The 14 point defects in crystals that contain palladium in the table were treated with MACE-MPA-0 in MACE, and their defect formation energy, outward shift of the neighbours and maximum shift of a host atom are given as calculated.

| crystal | crystal structure | defect | defect formation energy (eV) | mean outward shift of neighbours (Å) | max. shift of a host atom (Å) |
|---|---|---|---|---|---|
| Na2PdC2 | P-3m1 | C vacancy, cell of 29 atoms | 2.64 | -0.929 | 1.0 |
| PdS | NiAs type | S vacancy, +2% biaxial strain in the (0001) plane, cell of 35 atoms | -0.90 | -0.246 | 0.4 |
| Ni2Pd3PtSi3 | Amm2 | Si-on-Ni antisite, cell of 36 atoms | 2.11 | 0.184 | 0.3 |
| SrPd2As2 | P4/nmm | Pd-on-As antisite (5-fold site), cell of 30 atoms | 1.23 | 0.205 | 0.2 |
| PdGe | Pnma | Ge-on-Pd antisite, cell of 32 atoms | 0.99 | 0.045 | 0.2 |
| HfNi2PdGe2 | P4mm | Ni-on-Ge antisite (next to 4 Hf, 4 Ni and 1 Pd), cell of 24 atoms | 0.64 | -0.057 | 0.2 |
| Al3Pd2 | P-3m1 | Al-on-Pd antisite, cell of 30 atoms | 3.31 | 0.044 | 0.2 |
| Co2PdPtSi4 | Pm | Pt-on-Co antisite (next to 2 Co, 2 Pd and 6 Si), cell of 32 atoms | -0.21 | 0.081 | 0.1 |
| LaPd3Se4 | Pm-3n | Pd vacancy, cell of 31 atoms | 0.70 | -0.056 | 0.1 |
| CuPd2Sn | P4/mmm | Cu-on-Sn antisite, cell of 32 atoms | 0.51 | -0.051 | 0.1 |
| MnPd | CsCl type | Pd vacancy, cell of 31 atoms | 2.01 | -0.060 | 0.1 |
| Fe2Ni2PdPt3 | Cmmm | Fe-on-Pd antisite, cell of 32 atoms | 0.01 | -0.041 | 0.0 |
| ZnAl6Pd | Pmmm | Pd-on-Al antisite (site 3 of 3), cell of 32 atoms | -1.36 | -0.024 | 0.0 |
| LiPd2Sb | Heusler | Li-on-Sb antisite, cell of 32 atoms | 0.67 | -0.010 | 0.0 |

The outward shift of the neighbours and the maximum shift of a host atom show no clear relation in this table. The smallest outward shift of the neighbours, -0.929 Å, belongs to the C vacancy in Na2PdC2, and the largest, 0.205 Å, to the Pd-on-As antisite in SrPd2As2. Each defect is neutral, and its energy counts atoms as exchanged with the pure elements.